## Calculated volume per atom, bulk modulus and formation energy of crystals of four elements

Please find below the volume per atom, bulk modulus and formation energy of 10 crystals of four elements, which I calculated with MACE-MPA-0 in MACE 0.3.16.

| crystal | volume per atom (Å³) | bulk modulus (GPa) | formation energy (eV/atom) |
|---|---|---|---|
| GaCuTeSe (Cc) | 25.42 | 51 | -0.39 |
| AlAgSeS (I2_12_12_1) | 23.52 | 53 | -0.69 |
| In6TeC3S2 (Cm) | 23.03 | 28 | 0.35 |
| HgSiAsN (P3m1) | 19.25 | 86 | 0.15 |
| TaNbMo2P4 (Pmm2) | 14.76 | 220 | -0.78 |
| LaNd3Zr4O14 (R-3m) | 14.38 | 166 | -3.59 |
| BaNb2PbO6 (Fm-3m) | 14.19 | 167 | -2.48 |
| Ti2NiWSi4 (Pm) | 13.85 | 180 | -0.46 |
| Co3Ni4Pd8Pt (R3m) | 13.70 | 179 | 0.06 |
| Nb2MnCrP2 (Pmn2_1) | 13.27 | 227 | -0.81 |

The highest bulk modulus belongs to Nb2MnCrP2 (227 GPa), and the lowest bulk modulus to In6TeC3S2 (28 GPa). Crystals with a higher bulk modulus tend, on the whole, to have a smaller volume per atom. For TaNbMo2P4 and BaNb2PbO6 the tendency is reversed. The bulk modulus is 220 GPa for TaNbMo2P4 and 167 GPa for BaNb2PbO6, while the volume per atom is 14.76 Å³ and 14.19 Å³, so that the volume per atom of TaNbMo2P4 is larger despite its higher bulk modulus. The mean bulk modulus is 205 GPa for the 3 crystals that contain niobium, against 106 GPa for the rest.